# Calculated outward shift of the neighbours and maximum shift of a host atom for point defects in crystals that contain arsenic

The outward shift of the neighbours and maximum shift of a host atom shown for these 13 point defects in crystals that contain arsenic come from PBEsol calculations run in VASP 6.6.1.

```
crystal       crystal structure                                                      defect  mean outward shift of neighbours (Å)  max. shift of a host atom (Å)
Al2GaAs3                   P3m1                  Al vacancy (site 1 of 2), cell of 23 atoms                                -0.194                          0.251
B3AsP2                     P3m1          B vacancy (next to 1 As and 3 P), cell of 23 atoms                                 0.034                          0.079
Al2GaIn2As5                 R3m           As-on-Al antisite (site 1 of 2), cell of 30 atoms                                 0.115                          0.152
Al2Ga3Sb3As2                R3m        Ga vacancy (next to 1 As and 3 Sb), cell of 29 atoms                                -0.383                          0.417
AlGa3As2P2                 P3m1           Ga-on-As antisite (site 2 of 2), cell of 32 atoms                                 0.004                          0.069
Al5As2P3                    R3m                   P vacancy (site 3 of 3), cell of 29 atoms                                -0.205                          0.375
Al6Sb5As                     Pm           As-on-Al antisite (site 2 of 6), cell of 24 atoms                                 0.100                          0.137
Ca3In2As4                  Pnnm                  As vacancy (7-fold site), cell of 35 atoms                                 0.009                          0.364
Al5InAs6                     Cm                  Al vacancy (site 3 of 5), cell of 35 atoms                                -0.241                          0.600
AlGa3As3P                   R3m  P-on-As antisite (next to 1 Al and 3 Ga), cell of 32 atoms                                -0.057                          0.076
AlGa3AsP3                   R3m                                As vacancy, cell of 31 atoms                                -0.186                          0.193
Pd2As                     P-62m                 Pd vacancy (11-fold site), cell of 26 atoms                                 0.008                          0.141
AlGaIn2As4                 P3m1                  In vacancy (site 2 of 2), cell of 31 atoms                                -0.389                          0.395
```

At 0.600 Å, the maximum shift of a host atom of the Al vacancy in Al5InAs6 is the largest in the table. That of the Ga-on-As antisite in AlGa3As2P2, at 0.069 Å, is the smallest. The outward shift of the neighbours mostly falls as the maximum shift of a host atom rises across the table. One exception is the As-on-Al antisite in Al2GaIn2As5. It has a larger maximum shift of a host atom than the Ga-on-As antisite in AlGa3As2P2, 0.152 Å against 0.069 Å, but a larger outward shift of the neighbours, 0.115 Å against 0.004 Å. A mean maximum shift of a host atom of 0.378 Å holds for the 4 crystals that contain indium, and one of 0.193 Å for the others.